**Crystals that contain phosphorus: densities of states near the Fermi level**

For 13 crystals that contain phosphorus, the densities of states near the Fermi level were computed with r2SCAN+D3(BJ), using VASP. The results are given in the table. Before these calculations, the structures were relaxed with a different method, r2SCAN. No calculation was needed for the mean atomic mass, since it follows from the formula.

\begin{tabular}{lrrr}
\hline
crystal & structure & DOS within 0.2 eV of the Fermi level (states/eV per atom) & mean atomic mass (u) \\
\hline
Mg4PbBi2P2 & P4/mmm & 0.56 & 87 \\
In3Sb2P & I4/mmm & 0.55 & 103 \\
Mg3Cu3P4 & P-43m & 0.50 & 39 \\
SrSnP & P4/nmm & 0.26 & 79 \\
BaNaP6 & Cm & 0.18 & 43 \\
MgSnP & P4/nmm & 0.16 & 58 \\
ZnSnBiP & Pmm2 & 0.15 & 106 \\
Al3SbPN & Cm & 0.13 & 41 \\
SiSnP2 & I-42d & 0.11 & 52 \\
Zn3P2 & Pn-3m & 0.08 & 52 \\
AlIn3Sb3P & P3m1 & 0.03 & 96 \\
In2SbP & R3m & 0.03 & 96 \\
AlIn2SbP2 & P3m1 & 0.02 & 73 \\
\hline
\end{tabular}

In this table there is no clear relation between the density of states near the Fermi level and the mean atomic mass. Of the crystals in the table, 3 contain magnesium. Their mean density of states near the Fermi level is 0.41 states/eV per atom, while the others average 0.15 states/eV per atom. Mg4PbBi2P2 has the highest density of states near the Fermi level in the table (0.56 states/eV per atom), and AlIn2SbP2 the lowest (0.02 states/eV per atom).